Below, 13 crystals of space group I4/mmm are listed together with their maximum zone-centre phonon frequency without LO shift, volume per atom and elastic constant C44. All values were obtained from calculations with PBE in VASP.

```
crystal   max. phonon at Γ, no LO shift (cm⁻¹)  volume per atom (Å³)  C44 (GPa)
TaNb2                                   190.85                 18.14       38.2
Sr4As2O                                 337.05                 28.03       28.3
Pt4Ru                                   212.57                 15.23       96.3
Sc4InN5                                 615.67                 11.86      143.2
Mg5Zn2O7                                639.10                  9.77      120.9
Fe2Ni                                   280.88                 11.44       82.8
NiCuSn                                  219.21                 15.17       59.4
Sr4Sb2O                                 284.32                 31.15       23.9
HfTi2C3                                 662.90                 11.07      161.8
Al2Co                                   452.51                 12.89      138.5
Ni2Pd                                   241.13                 12.48      110.3
Hf3BC2                                  597.91                 13.01      131.0
Sr4Bi2O                                 264.08                 32.26       21.1
```

As a rule, crystals whose elastic constant C44 is higher have a smaller volume per atom. An exception is formed by Hf3BC2 and Fe2Ni: Hf3BC2 has the higher elastic constant C44 (131.0 GPa against 82.8 GPa), yet its volume per atom is larger (13.01 Å³ against 11.44 Å³).